The table lists the effective electron mass, density and effective hole mass of 9 crystals of space group Pmn2_1, calculated with PBE in CP2K 2026.2. PBE usually gives volumes slightly larger than measured, and so densities slightly too low.

```
crystal    electron mass (mₑ)  density (g/cm³)  hole mass (mₑ)
Li2ZnSnS4                0.28             3.07             0.8
ZnGeO2                   0.55             5.14             1.3
AlInP2                   0.17             3.59             0.3
ZrGeO4                   0.36             5.49             1.9
HfWO5                    0.76             7.33             3.4
AlInAs2                  0.04             4.56             0.1
Ca6AsPN2                 0.42             2.90             0.3
TaNbO5                   0.65             5.93             2.1
LiAgH2                   0.57             4.53             0.4
```

Values of density range from 2.90 g/cm³ for Ca6AsPN2 to 7.33 g/cm³ for HfWO5. The effective hole mass and the density broadly move together: crystals with a larger effective hole mass generally have a higher density. For Li2ZnSnS4 and AlInAs2 the order is different: Li2ZnSnS4 has the larger effective hole mass (0.8 mₑ versus 0.1 mₑ), while its density (3.07 g/cm³) is lower than that of AlInAs2 (4.56 g/cm³). The mean density is 5.97 g/cm³ over the 4 crystals that contain oxygen and 3.73 g/cm³ over the remainder.